The band gap and electron affinity of 12 films with (10-10) faces are listed in the table below. All values were calculated with r2SCAN in GPAW. The calculations were carried out on structures that had already been relaxed with PBE.

| crystal | crystal structure | film | band gap (eV) | electron affinity (eV) |
|---|---|---|---|---|
| GaN(10-10) | wurtzite | 13.9 Å | 1.93 | 4.02 |
| ZnS(10-10) | wurtzite | 10.0 Å | 2.73 | 3.55 |
| SiGe(10-10) | wurtzite | 10.3 Å, H-capped | 1.07 | 3.51 |
| CdTe(10-10) | wurtzite | 16.2 Å | 1.47 | 4.11 |
| AlGa2In3As3P3(10-10) | P31m | 12.3 Å | 1.39 | 3.81 |
| AlGa5N6(10-10) | P31m | 4.8 Å | 1.70 | 4.09 |
| HgS(10-10) | wurtzite | 3.7 Å | 1.18 | 4.48 |
| Si(10-10) | R-3 | 3.4 Å, H-capped | 2.97 | 2.64 |
| GaP(10-10) | wurtzite | 10.1 Å | 1.76 | 3.76 |
| CsInI2(10-10) | P-3m1 | 9.0 Å | 2.98 | 2.40 |
| CuCl(10-10) | wurtzite | 16.6 Å | 1.18 | 4.12 |
| SiC(10-10) | wurtzite | 13.4 Å, H-capped | 3.04 | 2.09 |

Values of the band gap range from 1.07 eV for SiGe(10-10) to 3.04 eV for SiC(10-10). Crystals with a larger band gap tend to have a smaller electron affinity. One deviation is seen for AlGa5N6(10-10) compared with SiGe(10-10): the band gap is larger for AlGa5N6(10-10) (1.70 eV) than for SiGe(10-10) (1.07 eV), whereas the electron affinity of AlGa5N6(10-10) (4.09 eV) is larger than that of SiGe(10-10) (3.51 eV).